# Crystals of space group Fd-3m: lattice parameter a, density and minimum direct gap

The table lists the lattice parameter a, density and minimum direct gap of 7 crystals of space group Fd-3m, calculated with r2SCAN+D3(BJ)-ATM in the unnamed code. The mean atomic mass is not a result of the calculations but follows from the formula.

```
crystal,a (Å),density (g/cm³),minimum direct gap (eV),mean atomic mass (u)
Lu2Ti2O7,9.979,7.45,3.1,50.70
Sn2Bi2O7,10.604,8.55,3.5,69.76
TiO2,8.337,1.83,3.8,26.62
Sn2Sb2O7,10.500,6.80,2.7,53.90
Lu2Zr2O7,10.376,7.66,2.9,58.58
Lu2Hf2O7,10.345,9.83,3.2,74.45
Sn2As2O7,10.224,6.21,2.7,45.39
```

A higher mean atomic mass tends to go with a larger lattice parameter a. Lu2Hf2O7 breaks the pattern relative to Sn2Sb2O7. Its mean atomic mass is higher (74.45 u against 53.90 u), and still its lattice parameter a is smaller (10.345 Å against 10.500 Å). The series Lu2Ti2O7 9.979 Å, Lu2Zr2O7 10.376 Å, Lu2Hf2O7 10.345 Å replaces one element by the next member of its group, and the lattice parameter a changes direction along the way.